### Fermi velocity and density of states near the Fermi level of crystals of space group R-3m

Calculated values of Fermi velocity and density of states near the Fermi level for 13 crystals of space group R-3m follow. Method: LDA. Program: VASP 6.6.1. Structures had been relaxed with PBE before these calculations. The mean atomic mass is not calculated but follows from the formula.

| crystal | mean Fermi velocity (×10⁵ m/s) | mean atomic mass (u) | DOS within 0.2 eV of the Fermi level (states/eV per atom) |
|---|---|---|---|
| Ti2CN | 5.84 | 30 | 0.34 |
| V2CN | 3.63 | 32 | 0.57 |
| Al2AsP | 7.09 | 40 | 0.33 |
| MnCoS2 | 2.83 | 44 | 0.85 |
| Zr2CN | 8.00 | 52 | 0.26 |
| ZrMoN2 | 4.74 | 54 | 0.56 |
| HfTiC2 | 5.60 | 63 | 0.15 |
| Y2C | 2.18 | 63 | 0.95 |
| ZrTiGe2 | 3.65 | 71 | 0.28 |
| ZrHfC2 | 5.75 | 73 | 0.15 |
| Hf2CN | 8.85 | 96 | 0.23 |
| Hf2CO | 6.86 | 96 | 0.26 |
| TaCu | 5.17 | 122 | 0.78 |

Fermi velocity and density of states near the Fermi level tend to run opposite ways: a higher Fermi velocity mostly means a lower density of states near the Fermi level. Against this, Al2AsP has a higher Fermi velocity than HfTiC2 (7.09 ×10⁵ m/s against 5.60 ×10⁵ m/s) but a higher density of states near the Fermi level (0.33 states/eV per atom against 0.15 states/eV per atom). Likewise, the Fermi velocity of Zr2CN is higher than that of ZrHfC2 (8.00 ×10⁵ m/s against 5.75 ×10⁵ m/s), while its density of states near the Fermi level is higher (0.26 states/eV per atom against 0.15 states/eV per atom). In the series Ti2CN 0.34 states/eV per atom, Zr2CN 0.26 states/eV per atom, Hf2CN 0.23 states/eV per atom, one element moves down its group and the density of states near the Fermi level falls at each step.